Listed here are degree of spin polarisation near the Fermi level and density for 6 crystals of four elements. They were obtained from calculations with the unnamed plane-wave code at the PBE level.

```
crystal    structure  degree of spin polarisation (%)  density (g/cm³)
NiSnBi2O6         Cm                              3.3            8.031
MnNiPd2O4       C2/m                             10.4            7.223
La2CoSnO6      Fm-3m                             84.3            7.010
HfZnCu2O4      P-3m1                             16.4            6.899
GaInFeO4         R3m                             92.8            5.894
BaCu2GeO4      P-3m1                             48.9            4.828
```

- The density ranges from 4.828 g/cm³ for BaCu2GeO4 to 8.031 g/cm³ for NiSnBi2O6.
- A higher density mostly goes with a lower degree of spin polarisation near the Fermi level in this set.
- A counterexample is La2CoSnO6 against HfZnCu2O4: its density is higher (7.010 g/cm³ against 6.899 g/cm³), but its degree of spin polarisation near the Fermi level of 84.3 % is higher than the 16.4 % of HfZnCu2O4.